**Maximum zone-centre phonon frequency without LO shift, band gap and estimated Vickers hardness of crystals of space group Amm2**

The table lists maximum zone-centre phonon frequency without LO shift, band gap and estimated Vickers hardness for 12 crystals of space group Amm2, calculated with r2SCAN in VASP. Mean atomic masses are taken from the formulas, not from the calculations.

```
crystal	max. phonon at Γ, no LO shift (cm⁻¹)	band gap (eV)	mean atomic mass (u)	estimated Vickers hardness (GPa)
GaIn3Sb4	193.1	0.000	113	3.60
AlIn3Sb2P2	353.4	0.392	85	4.49
In4SbP3	308.3	0.000	84	4.53
AlGa3SbP3	447.0	0.430	56	7.17
Ga4As3P	345.0	1.210	67	7.55
Si7Sn	494.8	0.380	39	9.06
AlB3Sb4	583.6	0.200	68	9.16
Si7Ge	509.3	0.693	34	10.27
Si7C	629.6	0.000	26	11.46
AlB3As4	676.5	0.743	45	13.20
AlB3P4	747.4	0.690	23	16.18
AlB3N4	1083.4	3.847	14	33.90
```

Estimated Vickers hardness: maximum 33.90 GPa (AlB3N4), minimum 3.60 GPa (GaIn3Sb4). Crystals with a higher estimated Vickers hardness mostly have a higher maximum zone-centre phonon frequency without LO shift as well.

The tendency does not hold for In4SbP3 and AlIn3Sb2P2. Although the estimated Vickers hardness of In4SbP3 (4.53 GPa) is higher than that of AlIn3Sb2P2 (4.49 GPa), its maximum zone-centre phonon frequency without LO shift (308.3 cm⁻¹) is lower than that of AlIn3Sb2P2 (353.4 cm⁻¹). Mean estimated Vickers hardness: 18.11 GPa for the 4 crystals that contain boron, 7.27 GPa for the rest.